I have now computed effective electron mass and effective hole mass for 12 crystals of space group P-3m1 with PBEsol, running FLEUR, and the results are collected in the following table. Before these calculations, the structures had been relaxed with PBE. I list the mean atomic mass for reference. It comes from the chemical formula, not from the calculations.

| crystal | mean atomic mass (u) | electron mass (mₑ) | hole mass (mₑ) |
|---|---|---|---|
| LaLuAl2O6 | 46.4 | 0.38 | 1.92 |
| LuYAl2O6 | 41.4 | 0.38 | 1.26 |
| Gd2O3 | 72.5 | 3.08 | 1.01 |
| Sc2O3 | 27.6 | 0.92 | 0.78 |
| Na3ICl2 | 44.5 | 0.36 | 0.76 |
| Ba2NaLiPd2H6 | 43.6 | 0.45 | 0.56 |
| Y2InN3 | 55.8 | 0.28 | 0.46 |
| Sc2AlN3 | 26.5 | 0.30 | 0.43 |
| SrMg2P2 | 39.6 | 0.38 | 0.33 |
| SrMg2As2 | 57.2 | 0.36 | 0.24 |
| SrMg2Sb2 | 76.0 | 0.30 | 0.22 |
| SrMg2Bi2 | 110.8 | 0.03 | 0.07 |

- The effective electron mass ranges from 0.03 mₑ for SrMg2Bi2 to 3.08 mₑ for Gd2O3.
- Broadly, a crystal with a larger effective electron mass also has a larger effective hole mass in these results.
- The trend fails for Sc2O3 and LaLuAl2O6. Sc2O3 leads in effective electron mass, 0.92 mₑ to 0.38 mₑ, and yet its effective hole mass of 0.78 mₑ is smaller than the 1.92 mₑ of LaLuAl2O6.
- For the 4 entries that contain oxygen, I get a mean effective electron mass of 1.19 mₑ. The other crystals give a mean of 0.31 mₑ.
- In the series SrMg2P2 0.38 mₑ, SrMg2As2 0.36 mₑ, SrMg2Sb2 0.30 mₑ, SrMg2Bi2 0.03 mₑ, only one element changes, moving down a group, and the effective electron mass falls at each step.